## Linear thermal expansion coefficient at 300 K, heat capacity at 300 K and density of crystals that contain aluminium

The table holds 9 crystals that contain aluminium with their linear thermal expansion coefficient at 300 K, heat capacity at 300 K and density, all calculated with PET-OMAD-S using UPET.

| crystal | linear thermal expansion at 300 K (×10⁻⁶/K) | isobaric heat capacity at 300 K (J/(K·mol of atoms)) | density (g/cm³) |
|---|---|---|---|
| AlNiCu2 (P2/m) | 13 | 23 | 7.58 |
| TiAlCuIr (F-43m) | 12 | 24 | 9.99 |
| HfAl3 (I4/mmm) | 11 | 23 | 6.36 |
| TiAl3 (Cu3Au type) | 11 | 22 | 3.47 |
| ScAlRh2 (P4/mmm) | 9 | 23 | 7.93 |
| VAlB (Cmcm) | 7 | 18 | 4.59 |
| AlIn3As4 (P-43m) | 4 | 23 | 5.20 |
| AlBSb2 (R3m) | 4 | 21 | 5.05 |
| Al2GaAs2P (Cm) | 4 | 22 | 3.84 |

The density and the heat capacity at 300 K tend to rise together in this table, although a few rows break the pattern. I note VAlB as an exception. Against TiAl3, it has the higher density (4.59 g/cm³ against 3.47 g/cm³), while its heat capacity at 300 K is lower (18 J/(K·mol of atoms) against 22 J/(K·mol of atoms)). I get the lowest density for TiAl3 (3.47 g/cm³) and the highest density for TiAlCuIr (9.99 g/cm³).